### Band gap, maximum zone-centre phonon frequency without LO shift and lattice parameter a for a set of crystals of space group P6_3mc

VASP calculations with r2SCAN gave the band gap, maximum zone-centre phonon frequency without LO shift and lattice parameter a of the 8 crystals of space group P6_3mc in the table. Unlike the other columns, the mean atomic mass is fixed by the formula alone.

| crystal | band gap (eV) | max. phonon at Γ, no LO shift (cm⁻¹) | mean atomic mass (u) | a (Å) |
|---|---|---|---|---|
| CaAlPO | 2.7 | 806.87 | 29 | 3.806 |
| CaAlAsO | 2.5 | 799.69 | 39 | 3.900 |
| CaAlSbO | 1.7 | 785.33 | 51 | 4.126 |
| AuCSN | 1.4 | 2231.00 | 64 | 4.063 |
| CaAlBiO | 1.2 | 779.68 | 73 | 4.190 |
| WC | 0.0 | 710.65 | 98 | 3.151 |
| KHgSb | 0.0 | 130.75 | 120 | 4.861 |
| LaAuPb | 0.0 | 137.92 | 181 | 4.875 |

A higher maximum zone-centre phonon frequency without LO shift generally goes with a lower mean atomic mass here, though not in every case. Not every pair fits. Although the maximum zone-centre phonon frequency without LO shift of AuCSN is higher than that of CaAlAsO (2231.00 cm⁻¹, 799.69 cm⁻¹), its mean atomic mass, 64 u, is higher than the 39 u of CaAlAsO. The series CaAlPO 806.87 cm⁻¹, CaAlAsO 799.69 cm⁻¹, CaAlSbO 785.33 cm⁻¹, CaAlBiO 779.68 cm⁻¹ shows the maximum zone-centre phonon frequency without LO shift decreasing steadily as the changing element moves down its group. AuCSN has the highest maximum zone-centre phonon frequency without LO shift in the table (2231.00 cm⁻¹), and KHgSb has the lowest maximum zone-centre phonon frequency without LO shift (130.75 cm⁻¹).